## Films with (100) faces: calculated surface energy and electron affinity

Using r2SCAN as implemented in the unnamed plane-wave code, we computed the surface energy and electron affinity of 18 films with (100) faces. The table below summarizes these values.

| crystal | crystal structure | film | surface energy (J/m²) | electron affinity (eV) |
|---|---|---|---|---|
| TeO2(100) | P4_12_12 | 9.7 Å | 0.464 | 2.67 |
| ZrGeO4(100) | C2/m | 11.2 Å | 0.668 | 2.89 |
| Al2In2S5O(100) | C2 | 9.1 Å | 0.494 | 4.45 |
| BiVO4(100) | I4_1/amd | 7.3 Å | 0.348 | 4.24 |
| In2BAs3(100) | Imm2 | 3.9 Å | 0.383 | 3.72 |
| MgFeF4(100) | Cmmm | 13.3 Å | 0.698 | 4.47 |
| HfO2(100) | P4_2/nmc | 14.1 Å | 1.284 | 1.64 |
| CsRb4Ca2As3(100) | I4/mmm | 10.9 Å | 0.313 | 1.74 |
| KAg2AsO4(100) | I-42m | 8.8 Å | 0.399 | 4.40 |
| Na3VO4(100) | I-42m | 10.0 Å | 0.814 | 2.26 |
| Ba2CdAs2(100) | Cmc2_1 | 9.1 Å | 0.784 | 2.60 |
| HfGeO4(100) | Cmmm | 6.6 Å | 0.889 | 6.07 |
| TiO2(100) | C2/m | 11.5 Å | 0.882 | 4.61 |
| Sc3In2N5(100) | C2/m | 18.4 Å | 2.608 | 5.16 |
| TiWO5(100) | Pmn2_1 | 3.8 Å | 0.548 | 4.12 |
| ThSiO4(100) | I4_1/amd | 10.7 Å | 0.912 | 2.22 |
| SrBiClO2(100) | Cmcm | 5.7 Å | 0.826 | 3.51 |
| LiLaTiO4(100) | P4/nmm | 3.8 Å | 0.834 | 2.10 |

Across these crystals, knowing the surface energy says little about the electron affinity. For the 3 crystals that contain indium, the mean electron affinity comes to 4.44 eV, against 3.30 eV for all others.